Calculations with LDA in GPAW 26.7.0 gave the work function and density of states near the Fermi level shown here. The table contains 10 films with (100) faces. The crystal structures had been relaxed with PBEsol before these calculations.

```
crystal       crystal structure                    film  work function (eV)  DOS within 0.2 eV of the Fermi level (states/eV per atom)
HfTiSi2(100)                  –  7 Å, Ti at the surface                4.05                                                       0.60
Ti2SiGe(100)                  –  7 Å, Ti at the surface                4.18                                                       0.73
TiWO4(100)                I-4m2                   3.9 Å                4.53                                                       0.51
WMoSi4(100)                Cmmm                   9.0 Å                4.54                                                       0.46
InSb(100)                 I-4m2                   8.7 Å                4.56                                                       0.39
InAu2Sb(100)               Pmmn                   6.5 Å                4.70                                                       0.36
PtSi(100)                     –  8 Å, Si at the surface                5.18                                                       0.36
NbVSe4(100)                Cmmm                   4.3 Å                5.20                                                       1.03
TiIrO4(100)                Cmmm                   6.4 Å                6.07                                                       0.48
RhO2(100)                rutile                  11.2 Å                6.78                                                       0.83
```

These data show no clear dependence of the density of states near the Fermi level on the work function. PtSi(100) and NbVSe4(100) have nearly the same work function, at 5.18 eV and 5.20 eV. Their values of the density of states near the Fermi level differ clearly, at 0.36 states/eV per atom and 1.03 states/eV per atom.